# Minimum direct gap, mean nearest-neighbour distance, density and effective electron mass of crystals of space group P3m1 that contain nitrogen

The table below lists the minimum direct gap, mean nearest-neighbour distance, density and effective electron mass of 6 crystals of space group P3m1 that contain nitrogen, all of which I calculated with revPBE in GPAW. I expect revPBE to give slightly too large volumes and, as a result, slightly too low densities.

| crystal | minimum direct gap (eV) | mean nearest-neighbour distance (Å) | density (g/cm³) | electron mass (mₑ) |
|---|---|---|---|---|
| InBN2 | 0.769 | 1.7201 | 5.9 | 0.2 |
| B2PN | 0.851 | 1.7074 | 3.1 | 0.4 |
| Al2GaInN4 | 1.130 | 1.9586 | 4.9 | 0.2 |
| ScInN2 | 1.371 | 2.1391 | 5.0 | 0.2 |
| YAl2GaN4 | 2.392 | 1.9739 | 4.3 | 0.2 |
| ScAl2GaN4 | 2.925 | 1.9535 | 3.8 | 0.3 |

The density ranges from 3.1 g/cm³ for B2PN to 5.9 g/cm³ for InBN2. I see a general tendency for the effective electron mass to be smaller in crystals whose density is higher. I compared the 3 crystals that contain indium with the remainder. Their mean density is 5.3 g/cm³, that of the others 3.7 g/cm³.